Minimum direct gaps of crystals that contain gallium from calculation

Calculations with PBE in PySCF supplied the minimum direct gaps shown here for 21 crystals that contain gallium. All crystal structures had been relaxed with PBEsol before these calculations. Unlike the other columns, the mean atomic mass comes directly from the formula, not from calculation.

```
crystal       structure  mean atomic mass (u)  minimum direct gap (eV)
Al2GaN3            P3m1                  27.6                     3.11
ScAl2GaN4            Pm                  28.1                     3.28
GaAlN2           P4/mmm                  31.2                     2.24
AlGaCu2O4         P-3m1                  36.0                     2.26
Al2GaP3            P3m1                  36.1                     2.12
ScGaCu2O4         P-3m1                  38.2                     1.68
AlGa5N6            P3m1                  38.3                     2.18
Al2Ga3InN6         P3m1                  38.5                     1.09
VGaS4              Cmcm                  41.5                     0.56
GaN         zinc blende                  41.9                     1.74
AlGa3P4           P-4m2                  45.0                     1.67
YGaN2             P-4m2                  46.7                     1.81
AlGa5P6            P3m1                  46.8                     1.45
GaInCu2O4         P-3m1                  47.0                     1.10
Ga3InN4            P3m1                  47.5                     0.74
AlGa2InP4         P-4m2                  50.6                     1.45
GaInN2            P-4m2                  53.1                     0.33
AlGa3In2P6         P3m1                  54.3                     0.73
GaIn2P3            P3m1                  65.4                     0.58
AlGa5As6           P3m1                  68.8                     0.57
GaAs        zinc blende                  72.3                     0.34
```

As a rule, though not always, the entries with a larger minimum direct gap show a lower mean atomic mass. AlGa2InP4 and VGaS4 run against this tendency: AlGa2InP4 has the larger minimum direct gap of the two (1.45 eV against 0.56 eV), yet its mean atomic mass is higher (50.6 u against 41.5 u). The comparison of YGaN2 with Al2Ga3InN6 runs against the tendency too: minimum direct gap is 1.81 eV for YGaN2 and 1.09 eV for Al2Ga3InN6, so YGaN2 has the larger minimum direct gap, but mean atomic mass is 46.7 u for YGaN2 and 38.5 u for Al2Ga3InN6, which makes it higher for YGaN2. Similar minimum direct gap need not mean similar mean atomic mass: VGaS4 (0.56 eV, 41.5 u) and AlGa5As6 (0.57 eV, 68.8 u) show this. Values of minimum direct gap range from 0.33 eV for GaInN2 up to 3.28 eV for ScAl2GaN4.

Not all of these crystals need be makeable, and calculations of this kind do not decide that. Some exist only on paper.